# A table of density and minimum direct gap for crystals that contain bromine

Here we summarize revPBE+D3(BJ) calculations in CP2K of the density and minimum direct gap for 10 crystals that contain bromine.

```
crystal             structure  density (g/cm³)  minimum direct gap (eV)
K3BrCl2                 P-6m2            2.230                    4.578
RbBr                rock salt            3.236                    4.464
Ca4SbBr2N               I-4m2            3.669                    1.808
LiBr                rock salt            3.768                    5.424
Rb2SnPbBr6             P4/mmm            3.995                    0.923
Rb2SnPbIBr5              Pmmm            4.059                    0.808
RbPbBr3      cubic perovskite            4.243                    1.546
Cs2LiBiBr6             P4/mmm            4.379                    0.380
CsPbBr3      cubic perovskite            4.542                    1.597
CsAuBr3                I4/mmm            5.439                    0.441
```

In this table, CsAuBr3 has the highest density, at 5.439 g/cm³, and K3BrCl2 the lowest, at 2.230 g/cm³. As a rule, the density is lower where the minimum direct gap is larger, with some exceptions.

Compare CsPbBr3 and Rb2SnPbIBr5. The minimum direct gap is larger for CsPbBr3 (1.597 eV against 0.808 eV), but the density of CsPbBr3 is higher (4.542 g/cm³ against 4.059 g/cm³), contrary to the trend. If we split the table, the 3 crystals that contain caesium come to a mean density of 4.787 g/cm³, compared with 3.600 g/cm³ for the remaining ones. Whether all of these crystals can actually be made is not something these calculations tell us. Some exist only on paper.